For 6 crystals of space group P3_121, the band gaps shown below come from calculations with HSEsol, run in VASP. The atoms sit where a prior relaxation with PBEsol placed them. The mean atomic mass is not a result of the calculations. It follows directly from the chemical formula.

```json
[
  {"crystal": "AlAsO4", "mean atomic mass (u)": 27.7, "band gap (eV)": 5.779},
  {"crystal": "CdSe", "mean atomic mass (u)": 95.7, "band gap (eV)": 1.017},
  {"crystal": "GeO2", "mean atomic mass (u)": 34.9, "band gap (eV)": 5.263},
  {"crystal": "TiO2", "mean atomic mass (u)": 26.6, "band gap (eV)": 5.010},
  {"crystal": "ZrO2", "mean atomic mass (u)": 41.1, "band gap (eV)": 6.118},
  {"crystal": "HfO2", "mean atomic mass (u)": 70.2, "band gap (eV)": 6.009}
]
```

ZrO2 tops the list for band gap with 6.118 eV, while CdSe comes last with 1.017 eV. Knowing the mean atomic mass of a crystal here says little about its band gap. Along TiO2 5.010 eV, ZrO2 6.118 eV, HfO2 6.009 eV, with a single element moving down its group, the band gap shifts back and forth rather than in one direction.